# Crystals of space group Pm that contain nitrogen: band gap and volume per atom

For this comparison I took 20 crystals of space group Pm that contain nitrogen and calculated their band gap and volume per atom with PBEsol, using VASP. No calculation lies behind the mean atomic mass. The formula fixes it. I should add that calculations of this kind say nothing about whether every one of these crystals can be made. Some exist only on paper.

| crystal | band gap (eV) | volume per atom (Å³) | mean atomic mass (u) |
|---|---|---|---|
| Ti4NbRuC3N3 | 0.000 | 9.886 | 38.62 |
| AlGa2BP2N2 | 0.000 | 13.412 | 33.40 |
| Ga4AsPN2 | 0.000 | 15.763 | 51.60 |
| Ta2NbCN2 | 0.000 | 11.491 | 82.47 |
| ZrHf2CN2 | 0.000 | 11.794 | 81.37 |
| In4PN3 | 0.000 | 17.637 | 66.53 |
| GaAs2N3 | 0.000 | 13.463 | 43.60 |
| ZrHf3Ti2N6 | 0.000 | 10.796 | 67.21 |
| HfMoN | 0.000 | 13.266 | 96.15 |
| Al2GaAsN4 | 0.150 | 11.498 | 31.83 |
| Si3Pb3N8 | 0.159 | 13.867 | 58.42 |
| Zn3WN4 | 0.166 | 12.406 | 54.50 |
| ScAlIn4N6 | 0.715 | 11.694 | 51.27 |
| YAlN2 | 0.938 | 11.745 | 35.98 |
| ScInN2 | 1.415 | 11.890 | 46.95 |
| Zn6WMoN8 | 2.220 | 12.053 | 49.01 |
| Al2InBN4 | 2.256 | 10.438 | 29.45 |
| ZnAl2SiN4 | 2.408 | 10.416 | 25.43 |
| Si4GeSnN8 | 2.744 | 11.616 | 29.70 |
| Al7InN8 | 2.745 | 11.012 | 25.98 |

As a rule of thumb, the band gap and the mean atomic mass pull in opposite directions here: where the band gap is larger, the mean atomic mass tends to be lower. The tendency does not hold for Zn3WN4 compared with AlGa2BP2N2. Although the band gap of Zn3WN4 is larger (0.166 eV against 0.000 eV), its mean atomic mass, 54.50 u, is higher than the 33.40 u of AlGa2BP2N2. Averaging the band gap gives 1.770 eV for the 3 crystals that contain silicon and 0.624 eV for all the others.